**Calculated density of states near the Fermi level, outward shift of the neighbours and defect formation energy of point defects in crystals that contain platinum**

We calculate the density of states near the Fermi level, outward shift of the neighbours and defect formation energy of 11 point defects in crystals that contain platinum with r2SCAN, using VASP, and collect the results in the table below.

| crystal | crystal structure | defect | DOS within 0.4 eV of the Fermi level (states/eV per atom) | mean outward shift of neighbours (Å) | defect formation energy (eV) |
|---|---|---|---|---|---|
| PdPt3Si3Ge | Pm | Pt vacancy (next to 1 Ge, 2 Pd, 2 Pt and 5 Si), cell of 31 atoms | 0.3 | −0.091 | 2.285 |
| Ga3Pt5 | Cmmm | Pt vacancy (next to 6 Ga and 7 Pt), cell of 31 atoms | 0.3 | −0.074 | −0.090 |
| TiPt3Si4 | Pm | Si vacancy (site 3 of 4), cell of 31 atoms | 0.5 | −0.050 | 1.787 |
| FeNiPt2 | P4/mmm | Fe-on-Pt antisite, cell of 32 atoms | 0.6 | −0.034 | 0.298 |
| Al4Ni3Pt | P4/mmm | Al vacancy (13-fold site), cell of 31 atoms | 0.4 | −0.018 | 1.911 |
| PdPt7Si7Ge | Pm | Si vacancy (site 4 of 5), cell of 31 atoms | 0.2 | 0.008 | 0.738 |
| YInPt | P-62m | Pt vacancy (next to 3 In and 6 Y), cell of 26 atoms | 0.6 | 0.023 | 2.867 |
| Al4CuPt | I422 | Al-on-Pt antisite, cell of 24 atoms | 0.3 | 0.027 | 2.564 |
| Pt8Si3Ge | C2/m | Ge-on-Si antisite (site 2 of 2), cell of 24 atoms | 0.2 | 0.045 | 1.004 |
| Pt4SiGe | C2/m | Pt-on-Ge antisite, cell of 24 atoms | 0.4 | 0.081 | 2.497 |
| PtGe2 | Pnnm | Pt-on-Ge antisite, cell of 24 atoms | 0.4 | 0.119 | 0.330 |

No consistent trend links the outward shift of the neighbours to the defect formation energy among the crystals listed. The outward shift of the neighbours ranges from −0.091 Å for the Pt vacancy in PdPt3Si3Ge to 0.119 Å for the Pt-on-Ge antisite in PtGe2.